**Results for bismuth-doped crystals: change in volume per atom, maximum gap near the Fermi level and distance to the site's neighbours**

Here we report calculated change in volume per atom, maximum gap near the Fermi level and distance to the site's neighbours for 15 bismuth-doped crystals. All values come from r2SCAN+rVV10 calculations run in the unnamed code.

| crystal | crystal structure | defect | change in volume (%) | max. gap near the Fermi level (eV) | mean distance to neighbours (Å) |
|---|---|---|---|---|---|
| CaF2 | fluorite | Bi-doped, cell of 24 atoms | 4.20 | 5.9 | 2.4943 |
| Ga2SnI6 | R3 | Bi-doped, cell of 36 atoms | -0.04 | 1.8 | 3.2738 |
| ZnO | wurtzite | Bi-doped, cell of 48 atoms | 2.88 | 1.6 | 2.2289 |
| In2O3 | R-3c | Bi-doped, cell of 40 atoms | 1.60 | 1.3 | 2.3281 |
| ZnTe | wurtzite | Bi-doped, cell of 36 atoms | 2.72 | 1.2 | 3.0451 |
| MoO3 | P2_1/m | Bi-doped, cell of 32 atoms | 1.50 | 1.2 | 2.0425 |
| GaN | zinc blende | Bi-doped, cell of 54 atoms | 2.56 | 1.1 | 2.2470 |
| Ge3SnSe3S | Pm | Bi-doped, cell of 32 atoms | 0.84 | 0.8 | 2.7799 |
| PbTe | rock salt | Bi-doped, cell of 32 atoms | -0.53 | 0.8 | 3.2119 |
| GeSe | Pnma | Bi-doped, cell of 32 atoms | 0.81 | 0.7 | 2.7949 |
| WMo3Te7S | Cm | Bi-doped, cell of 48 atoms | 0.08 | 0.6 | 2.8624 |
| PtS2 | CdI2 type | Bi-doped, cell of 27 atoms | 5.53 | 0.5 | 2.6737 |
| Pb7Se2S5 | P-1 | Bi-doped, cell of 28 atoms | -0.20 | 0.5 | 2.8982 |
| Ge2Sb4Te7Se | Cm | Bi-doped, cell of 28 atoms | 0.63 | 0.3 | 3.0989 |
| Ge4Sb2Te7 | R-3m | Bi-doped, cell of 52 atoms | -0.32 | 0.3 | 2.9444 |

The distance to the site's neighbours is largest for Bi-doped Ga2SnI6 (3.2738 Å) and smallest for Bi-doped MoO3 (2.0425 Å). Broadly, where the change in volume per atom is larger, the distance to the site's neighbours is smaller. The trend does not hold for Bi-doped PtS2 and Bi-doped MoO3. Although the change in volume per atom of Bi-doped PtS2 is larger (5.53 % versus 1.50 %), its distance to the site's neighbours (2.6737 Å) is larger than that of Bi-doped MoO3 (2.0425 Å). The 3 crystals that contain oxygen have a mean distance to the site's neighbours of 2.1998 Å, compared with 2.8604 Å for the rest.